The following table reports calculated density, volume per atom and minimum direct gap for 15 crystals that contain nitrogen, obtained with WC in SIESTA 5.4.2.

```
crystal,structure,density (g/cm³),volume per atom (Å³),minimum direct gap (eV)
AlIn5N6,P31m,6.41,14.8,0.3
Sc2AlN3,C2/m,4.22,10.4,0.4
Zr3Hf3N8,R-3m,8.25,13.2,0.8
GaN,R-3m,5.76,12.1,1.2
GaN,zinc blende,6.03,11.5,1.7
PtN2,Pa-3,13.22,9.3,1.9
AlGa2N3,Cm,5.15,11.2,2.4
Ba2H3NO6,P-62m,4.21,12.7,2.4
Al3InN4,Pm-3m,5.36,9.8,3.1
Si3N4,Fd-3m,3.97,8.4,3.2
Y2Si3N4O3,P-42_1m,4.32,11.7,3.4
AlN,P6_3/mmc,3.45,9.9,3.6
Si3N4,P6_3/m,3.15,10.5,4.2
BN,rock salt,3.85,5.4,5.8
BN,zinc blende,3.46,6.0,8.8
```

- Among the crystals considered, BN (zinc blende) has the largest minimum direct gap (8.8 eV), whereas AlIn5N6 has the smallest minimum direct gap (0.3 eV).
- A larger minimum direct gap is, for most of the crystals, accompanied by a lower density.
- Comparing PtN2 and Sc2AlN3 shows a deviation from this behaviour, since PtN2 combines a larger minimum direct gap (1.9 eV against 0.4 eV) with a density that is higher (13.22 g/cm³ against 4.22 g/cm³).